For 6 crystals of space group I2_12_12_1 that contain sulfur, the table shows the lattice parameter b and lattice parameter a. These were obtained from LDA calculations in CP2K.

```
crystal	b (Å)	a (Å)
InAgTeS	6.146	5.972
Cd2SeS	5.921	5.921
InAgSeS	5.926	5.815
GaAgTeS	6.112	5.707
AlAgSeS	5.784	5.619
GaAgSeS	5.823	5.616
```

Of all crystals in the table, InAgTeS has the largest lattice parameter a, at 5.972 Å. The smallest lattice parameter a belongs to GaAgSeS, at 5.616 Å. Crystals with a larger lattice parameter a mostly have a larger lattice parameter b as well. There are exceptions. Cd2SeS and GaAgTeS go against this tendency. The lattice parameter a of Cd2SeS is larger, 5.921 Å against 5.707 Å. Yet its lattice parameter b is smaller, 5.921 Å against 6.112 Å.